**Computed mean nearest-neighbour distance and band gap of single layers that contain chlorine**

The table that follows gives calculated values of mean nearest-neighbour distance and band gap for 7 single layers that contain chlorine. All calculations were run in the unnamed code with r2SCAN+D3(BJ)-ATM.

```
crystal      mean nearest-neighbour distance (Å)  band gap (eV)
LuYCl6                                      2.60          5.635
GaTeCl                                      2.33          2.726
NaNbCl6                                     2.41          2.619
Zr4BrN4Cl3                                  2.31          2.263
Zr8IBrN8Cl6                                 2.32          2.255
Zr4IN4Cl3                                   2.33          2.247
Ti4BrN4Cl3                                  2.16          0.895
```

At the upper end of the mean nearest-neighbour distance values stands LuYCl6 with 2.60 Å. The lower end is held by Ti4BrN4Cl3, with 2.16 Å. The table shows a general tendency for the band gap to rise with the mean nearest-neighbour distance, even if individual crystals depart from it. The tendency is not without exceptions. Thus Zr4IN4Cl3 has a larger mean nearest-neighbour distance than Zr4BrN4Cl3 (2.33 Å against 2.31 Å), yet its band gap is smaller: 2.247 eV compared with 2.263 eV.